8 crystals that contain manganese were calculated with PBE+rVV10L in VASP. The table gives their maximum atomic spin moments. Geometry relaxation was done separately, with PBE. Mean atomic mass comes from the formula, not from the calculations.

```
crystal     structure  mean atomic mass (u)  max. spin moment of an atom (μB)
Mn2BiCl         P-6m2                    89                               4.0
MnRuAs          P-62m                    77                               3.6
MnNi        CsCl type                    57                               3.4
Mn9Ag2IrN3      P-3m1                    63                               3.1
Mn9AgIr2N3      P-3m1                    69                               3.0
Mn3IrN          Pm-3m                    74                               2.8
Mn6FeIrN2       Fm-3m                    61                               2.8
TaMn             Cmmm                   118                               0.8
```

The maximum atomic spin moment is largest for Mn2BiCl at 4.0 μB and smallest for TaMn at 0.8 μB. No clear relation between mean atomic mass and maximum atomic spin moment appears in this table. Calculations of this kind do not show whether all of these crystals can be made. Some of them exist only on paper.